We ran PBE calculations in FLEUR on 16 crystals of two elements, and the table shows the resulting effective electron mass, effective hole mass and band gap. Before these calculations, all structures were relaxed with r2SCAN. Note on the columns: the mean atomic mass follows from the formula alone and does not depend on the calculations.

| crystal | electron mass (mₑ) | hole mass (mₑ) | band gap (eV) | mean atomic mass (u) |
|---|---|---|---|---|
| Be2C (antifluorite) | 0.300 | 0.30 | 1.171 | 10.0 |
| TiO2 (fluorite) | 0.724 | 0.58 | 1.135 | 26.6 |
| NaCl (rock salt) | 0.398 | 1.29 | 5.209 | 29.2 |
| Li3Sb (P6_3/mmc) | 0.284 | 0.43 | 0.494 | 35.6 |
| GaN (zinc blende) | 0.161 | 0.35 | 1.773 | 41.9 |
| BAs (zinc blende) | 0.296 | 0.23 | 1.192 | 42.9 |
| Li2Te (antifluorite) | 0.358 | 0.47 | 2.496 | 47.2 |
| CdF2 (fluorite) | 0.383 | 2.95 | 3.060 | 50.1 |
| Na2Te (antifluorite) | 0.216 | 0.65 | 2.087 | 57.9 |
| HfO2 (fluorite) | 0.825 | 0.68 | 3.827 | 70.2 |
| GaAs (zinc blende) | 0.028 | 0.07 | 0.476 | 72.3 |
| GaAs (wurtzite) | 0.031 | 0.09 | 0.469 | 72.3 |
| CuI (zinc blende) | 0.151 | 0.40 | 1.176 | 95.2 |
| ZnTe (zinc blende) | 0.085 | 0.19 | 1.227 | 96.5 |
| RbI (CsCl type) | 0.288 | 0.92 | 3.435 | 106.2 |
| Au2S (Pn-3m) | 0.252 | 0.45 | 2.117 | 142.0 |

The effective hole mass ranges from 0.07 mₑ for GaAs (zinc blende) up to 2.95 mₑ for CdF2. There is a general tendency for the band gap to be larger in crystals whose effective hole mass is larger, with some exceptions. The tendency does not hold for TiO2 and GaN. Although the effective hole mass of TiO2 is larger (0.58 mₑ against 0.35 mₑ), its band gap is smaller than that of GaN (1.135 eV against 1.773 eV). Splitting the table helps here: the 3 crystals that contain arsenic reach a mean effective hole mass of 0.13 mₑ, and the remaining ones 0.74 mₑ.

It is worth remembering that PBE usually gives band gaps smaller than those found in measurements.